## Computed values: distance to the site's neighbours and maximum gap near the Fermi level of point defects in crystals that contain selenium

Here are 10 point defects in crystals that contain selenium. For each one the table gives the distance to the site's neighbours and maximum gap near the Fermi level. These are calculated values, from r2SCAN runs in VASP.

| crystal | crystal structure | defect | mean distance to neighbours (Å) | max. gap near the Fermi level (eV) |
|---|---|---|---|---|
| MgSe | R3m | P-doped, cell of 24 atoms | 2.56 | 2.6 |
| Zn3Cd3SeS5 | Cm | Li-doped, cell of 24 atoms | 2.47 | 1.8 |
| SrCuSeF | P4/nmm | Sb-doped, cell of 32 atoms | 2.56 | 1.5 |
| Cd2SeS | R3m | As-doped, +0.5% biaxial strain in the (0001) plane, cell of 28 atoms | 2.59 | 1.1 |
| PtSnSe4 | – | 25% Al, sheet | 2.57 | 1.0 |
| ZnCd3Se2S2 | P3m1 | Cl-doped, cell of 32 atoms | 2.76 | 1.0 |
| Cd4SeS3 | P3m1 | 6.25% In | 2.55 | 1.0 |
| MgCd2Te2Se | P3m1 | Cl-doped, cell of 24 atoms | 2.82 | 0.9 |
| MgPbTeSe | R3m | 14.3% Au | 2.93 | 0.7 |
| Pb4SeS3 | Pmmm | Sb-doped, cell of 32 atoms | 3.08 | 0.2 |

The distance to the site's neighbours ranges from 2.47 Å for Li-doped Zn3Cd3SeS5 to 3.08 Å for Sb-doped Pb4SeS3. Compare the maximum gap near the Fermi level with the distance to the site's neighbours. In most cases the crystal whose maximum gap near the Fermi level is larger has the smaller distance to the site's neighbours. As-doped Cd2SeS is an exception. Its maximum gap near the Fermi level is larger than that of Cd4SeS3 with 6.25% In (1.1 eV against 1.0 eV). Yet its distance to the site's neighbours is larger: 2.59 Å against 2.55 Å.